# Crystals of three elements and their elastic constant C13 and maximum zone-centre phonon frequency without LO shift

Here we collect 9 crystals of three elements. For each one the table gives the elastic constant C13 and maximum zone-centre phonon frequency without LO shift, calculated with PBE using CP2K 2026.2.

```
crystal    structure  C13 (GPa)  max. phonon at Γ, no LO shift (cm⁻¹)
InAuSn2        P-3m1      32.38                                   123
Cd2TeSe         P3m1      25.75                                   164
Hg2SeS          P3m1      31.43                                   226
Si3Ge3Sn4        R3m      26.03                                   433
ScPS4            I-4      10.40                                   516
LaLuO3      P6_3/mmc      84.34                                   578
GaInN2         P-4m2     113.81                                   588
TaGaC2           R3m      91.17                                   768
Ca2PbH6        P-3m1      22.69                                   968
```

Among these crystals, Ca2PbH6 has the highest maximum zone-centre phonon frequency without LO shift (968 cm⁻¹) and InAuSn2 the lowest (123 cm⁻¹). In this table there is no clear relation between elastic constant C13 and maximum zone-centre phonon frequency without LO shift.